Table lists 12 crystals of two elements with densities of states near the Fermi level, calculated with rev-vdW-DF2 in CP2K. Structures relaxed beforehand with r2SCAN. Note on mean atomic mass: derived from the formula only.

| crystal | structure | mean atomic mass (u) | DOS within 0.2 eV of the Fermi level (states/eV per atom) |
|---|---|---|---|
| V3Ge | Pm-3n | 56 | 1.58 |
| Ti3Ge | Pm-3n | 54 | 1.55 |
| Rh9Mo | P-6m2 | 102 | 1.45 |
| TaRu2 | P6_422 | 128 | 1.22 |
| TaAg2 | P6_422 | 132 | 0.62 |
| W5Mo | Cmmm | 169 | 0.51 |
| NbW5 | Cmmm | 169 | 0.42 |
| TaW5 | Cmmm | 183 | 0.40 |
| TiSi | Pnma | 38 | 0.31 |
| HfN | NiAs type | 96 | 0.26 |
| NbO2 | I4_1/amd | 42 | 0.25 |
| Ag2Te | Cmce | 114 | 0.11 |

Range of density of states near the Fermi level: from 0.11 states/eV per atom for Ag2Te to 1.58 states/eV per atom for V3Ge. No clear relation between mean atomic mass and density of states near the Fermi level in this table.